Sheets that contain selenium: calculated layer spacing, band gap and mean nearest-neighbour distance

We consider 6 sheets that contain selenium. Their layer spacing, band gap and mean nearest-neighbour distance were calculated at the rVV10 level with VASP and are listed in the table.

| crystal | form | layer spacing (Å) | band gap (eV) | mean nearest-neighbour distance (Å) |
|---|---|---|---|---|
| MoTeSe | 4 layers | 6.852 | 0.00 | 2.647 |
| TiSeS | 3 layers | 5.961 | 0.00 | 2.486 |
| TiSnSe4 | 2 layers | 6.146 | 0.00 | 2.627 |
| MoSeS | 3 layers | 6.412 | 0.73 | 2.485 |
| GeSnSe2 | 2 layers | 5.761 | 0.81 | 2.671 |
| GaInSe2 | 3 layers | 4.891 | 0.87 | 2.573 |

A larger band gap is mostly accompanied by a smaller layer spacing in this set, though not in every case. Compared with TiSeS, MoSeS has a larger band gap (0.73 eV versus 0.00 eV) but a layer spacing that is larger (6.412 Å versus 5.961 Å), contrary to the general tendency.